Calculations with MACE-MPA-0 in MACE 0.3.16 supply the volume per atom and minimum optical phonon frequency of the 15 crystals of four elements gathered in the following table.

| crystal | volume per atom (Å³) | min. optical phonon at Γ (cm⁻¹) |
|---|---|---|
| FeNiSi2O6 (R-3) | 11.101 | 125 |
| SrZrGa2Ag2 (Imm2) | 21.905 | 60 |
| Mg2HfSn2O8 (C2/m) | 13.011 | 58 |
| Ga3In2As3P2 (Cm) | 24.805 | 56 |
| TlCdSbS (R3m) | 32.474 | 33 |
| GeSnSb4Te8 (C2/m) | 31.234 | 19 |
| Li2Ta2PbO7 (I4/mmm) | 12.453 | -66 |
| Y3GeN3O2 (Fmm2) | 13.146 | -68 |
| Ba7CaZr8O24 (Pm-3m) | 15.293 | -107 |
| HfSi2GeO8 (I-4m2) | 10.251 | -109 |
| MgZnHg2O4 (Pmmm) | 13.050 | -192 |
| Ca2AlSbO6 (Fm-3m) | 11.643 | -205 |
| Sr2ZrTiO6 (P4/mmm) | 13.493 | -263 |
| La2GePbO6 (P4/mmm) | 14.892 | -275 |
| Na2Sb2SeO3 (Imm2) | 20.224 | -322 |

In this table the minimum optical phonon frequency and the volume per atom show no clear relation. Across the table, the minimum optical phonon frequency is highest for FeNiSi2O6 (125 cm⁻¹) and lowest for Na2Sb2SeO3 (-322 cm⁻¹).

A negative phonon frequency in the table should be read as an imaginary one. It follows that a structure showing such a frequency is not stable in its present form.